The table below lists the mean nearest-neighbour distance, density and band gap of 14 crystals of space group P3m1, calculated with SCAN in GPAW.

```
crystal     mean nearest-neighbour distance (Å)  density (g/cm³)  band gap (eV)
In2SbAs                                  2.6862            5.662          0.000
ZnCdSe2                                  2.4965            5.488          1.162
In2AsP                                   2.5742            5.197          0.425
Si3Ge4Pb                                 2.4349            5.170          0.000
SiGe15                                   2.4419            5.145          0.202
AlGa3SbAs3                               2.4838            4.970          0.000
AlInSbAs                                 2.6070            4.969          0.000
Ga2AsP                                   2.3960            4.708          1.226
B4AsN3                                   1.6127            4.417          0.000
B2AsP                                    1.9903            4.200          1.261
GaBP2                                    2.0850            3.719          0.598
Si3Sn                                    2.4174            3.615          0.167
AlBN2                                    1.6394            3.330          4.854
Al2AsP                                   2.3949            3.069          2.051
```

At the top of the range for density was In2SbAs with 5.662 g/cm³. At the bottom was Al2AsP with 3.069 g/cm³. Crystals with a larger mean nearest-neighbour distance mostly had a higher density as well, though not in every case. The trend did not hold for Al2AsP and B4AsN3: Al2AsP had the larger mean nearest-neighbour distance (2.3949 Å, against 1.6127 Å for B4AsN3), but its density, 3.069 g/cm³, was lower than that of B4AsN3, 4.417 g/cm³. The density showed no steady trend along B2AsP 4.200 g/cm³, Al2AsP 3.069 g/cm³, Ga2AsP 4.708 g/cm³, In2AsP 5.197 g/cm³, a series in which one element was replaced by the next one down its group.